### Calculated density, mean nearest-neighbour distance and formation energy for crystals of space group R3m

The density, mean nearest-neighbour distance and formation energy given here for 8 crystals of space group R3m were obtained by calculation, using PBEsol as implemented in VASP. The mean atomic mass needs no calculation. It is given by the formula of each crystal.

\begin{tabular}{lrrrr}
\hline
crystal & density (g/cm³) & mean atomic mass (u) & mean nearest-neighbour distance (Å) & formation energy (eV/atom) \\
\hline
Cu3Sn2IN & 7.1 & 81 & 2.18 & 0.25 \\
In2Au3Sb5 & 7.7 & 143 & 2.68 & 0.11 \\
B8AsP3N4 & 3.6 & 19 & 1.69 & -0.24 \\
Ga5SbAs4 & 5.4 & 77 & 2.47 & -0.25 \\
K2IBrO6 & 3.7 & 38 & 1.98 & -0.92 \\
Zr3CN & 6.8 & 60 & 2.26 & -1.21 \\
ScInCd3O6 & 6.1 & 54 & 2.15 & -1.68 \\
PbZrO3 & 7.9 & 69 & 2.10 & -2.60 \\
\hline
\end{tabular}

PbZrO3 has the highest density in this set, 7.9 g/cm³, while B8AsP3N4 has the lowest, 3.6 g/cm³. In most cases, a crystal whose density is higher also has a mean atomic mass that is higher, although there are exceptions.

Zr3CN and Ga5SbAs4 go against this tendency. The density of Zr3CN (6.8 g/cm³) is higher than that of Ga5SbAs4 (5.4 g/cm³), yet its mean atomic mass (60 u) is lower than the mean atomic mass of Ga5SbAs4 (77 u). The greater room taken up by the atoms of Ga5SbAs4 accounts for its lower density. At 23.8 Å³ per atom against 14.7 Å³ for Zr3CN, this outweighs the effect of the heavier atoms in Ga5SbAs4.